### Calculated bulk modulus, mean nearest-neighbour distance and Debye temperature for crystals that contain arsenic

Tblite was used with GFN1-xTB for all entries. The table holds bulk modulus, mean nearest-neighbour distance and Debye temperature. It covers 10 crystals that contain arsenic.

| crystal | structure | bulk modulus (GPa) | mean nearest-neighbour distance (Å) | elastic Debye temperature (K) |
|---|---|---|---|---|
| Al8As5P3 | P2 | 68.58 | 2.387 | 374 |
| Al8As5P3 | Amm2 | 68.71 | 2.387 | 372 |
| AlGa4As3P2 | Cm | 60.19 | 2.431 | 321 |
| Al2In3AsP4 | Cm | 65.68 | 2.440 | 298 |
| Ga4InAs2P3 | Cm | 66.65 | 2.444 | 319 |
| AlGa2As3 | C222_1 | 59.12 | 2.446 | 288 |
| AlGa2As3 | P3m1 | 57.39 | 2.456 | 286 |
| Ga8Sb2As3P3 | Pm | 60.79 | 2.478 | 285 |
| In3AsP2 | Pmn2_1 | 62.38 | 2.587 | 230 |
| In4As3P | R3m | 55.93 | 2.610 | 190 |

The top value of the bulk modulus belongs to Al8As5P3 (Amm2): 68.71 GPa. The bottom value belongs to In4As3P: 55.93 GPa. Compare the Debye temperature with the bulk modulus. Crystals with a higher Debye temperature mostly have a higher bulk modulus too. This is a tendency, not a rule.

AlGa2As3 (C222_1) and In3AsP2 break this trend. AlGa2As3 (C222_1) has the higher Debye temperature of the two, 288 K against 230 K. Yet its bulk modulus is lower: 59.12 GPa against 62.38 GPa. The same kind of exception appears with AlGa4As3P2 and Al2In3AsP4. AlGa4As3P2 has the higher Debye temperature of the two. It has 321 K, and Al2In3AsP4 has 298 K. The bulk modulus of AlGa4As3P2 is nonetheless lower. AlGa4As3P2 has 60.19 GPa, and Al2In3AsP4 has 65.68 GPa. Calculations like these leave one question open. Can each crystal actually be made? They do not say, and some crystals here are only predicted.